In this example we consider 9 crystals of space group Cmcm. For each of them the density and volume per atom were calculated at the PBE level using VASP 6.6.1, and the results are collected in the following table.

| crystal | density (g/cm³) | volume per atom (Å³) |
|---|---|---|
| BaSrZr2O6 | 5.703 | 14.7 |
| InCd2O | 7.376 | 20.0 |
| KZrAuS3 | 4.957 | 23.6 |
| KZrCuS3 | 3.630 | 22.1 |
| KZrAgS3 | 3.920 | 23.6 |
| Al2O3 | 4.017 | 8.4 |
| MnAl6 | 3.353 | 15.3 |
| CsFe2Se3 | 4.707 | 28.3 |
| HfSi2 | 7.926 | 16.4 |

The density does not follow the volume per atom in any clear way here. To compute a density, we divide the mean atomic mass by the volume per atom. If the mass is given in u and the volume in Å³, a factor of 1.6605 converts the quotient into g/cm³. The series KZrCuS3 3.630 g/cm³, KZrAgS3 3.920 g/cm³, KZrAuS3 4.957 g/cm³ is instructive. Only one element changes, moving down a group of the periodic table, and the density rises at every step.